**Ionisation energy, minimum direct gap and electron affinity, films with (010) faces**

The table lists ionisation energy, minimum direct gap and electron affinity for 9 films with (010) faces. All values are calculated with HSE06 in Quantum ESPRESSO. Structures were relaxed beforehand with r2SCAN.

| crystal | crystal structure | film | ionisation energy (eV) | minimum direct gap (eV) | electron affinity (eV) |
|---|---|---|---|---|---|
| CsCN(010) | Amm2 | 8.6 Å | 6.7 | 6.413 | 0.7 |
| TiO2(010) | Pbca | 4.6 Å | 9.2 | 5.047 | 4.2 |
| YScO3(010) | P2_1/m | 7.5 Å | 5.7 | 4.611 | 1.2 |
| NaHS(010) | P2_1/m | 9.0 Å | 6.1 | 4.236 | 1.9 |
| CaC2(010) | C2/c | 8.2 Å | 6.2 | 3.433 | 2.8 |
| TiSiO4(010) | Cmmm | 12.6 Å | 8.8 | 2.625 | 6.1 |
| Sr3P4(010) | Fdd2 | 8.6 Å | 3.5 | 1.703 | 1.8 |
| La3SiI5(010) | P-1 | 8.7 Å | 4.2 | 0.998 | 3.2 |
| Sr2PdO3(010) | Immm | 6.0 Å | 4.0 | 0.459 | 3.5 |

Minimum direct gap ranges from 0.459 eV for Sr2PdO3(010) to 6.413 eV for CsCN(010). Where ionisation energy is higher, minimum direct gap is mostly larger as well. Against the trend, TiSiO4(010) has a higher ionisation energy than YScO3(010), 8.8 eV against 5.7 eV, while its minimum direct gap of 2.625 eV is smaller than the 4.611 eV of YScO3(010).